### Table of formation energy and density for crystals of four elements

For 10 crystals of four elements, we report the formation energy and density as obtained from calculations with vdW-DF-C09, run in SIESTA 5.4.2. Unlike the other columns, the mean atomic mass is not calculated in these runs. It is derived from the formula alone.

```
crystal              mean atomic mass (u)  formation energy (eV/atom)  density (g/cm³)
V2CuHO6 (R3)                           26                     -1.9037              4.8
Sr2CuSO2 (Immm)                        50                     -1.9489              4.8
Sc2SnPbO6 (P4/mmm)                     51                     -1.3880              5.9
Sr2CuS2O (Immm)                        53                     -1.9035              4.4
GaInAsP (Cm)                           73                     -0.2263              4.9
InBSbAs (R3m)                          81                      0.1374              6.2
Nb3AlNiMo3 (Pmm2)                      82                     -0.0713              8.7
Ga2InSbAs2 (P3m1)                      88                     -0.1406              5.3
La2Al4Ag3Au3 (Amm2)                   108                     -0.5220              9.1
CdPbTeSe (P-6m2)                      132                     -0.2046              5.8
```

The formation energy ranges from -1.9489 eV/atom for Sr2CuSO2 up to 0.1374 eV/atom for InBSbAs. The formation energies and mean atomic masses in the table broadly rise together, so that a crystal with a higher formation energy usually also has a higher mean atomic mass.

One departure from this trend is InBSbAs: its formation energy of 0.1374 eV/atom is higher than that of La2Al4Ag3Au3 (-0.5220 eV/atom), yet its mean atomic mass, 81 u, is lower than the 108 u of La2Al4Ag3Au3. For the 4 crystals that contain oxygen, the mean formation energy comes to -1.7860 eV/atom, against -0.1712 eV/atom for the other entries.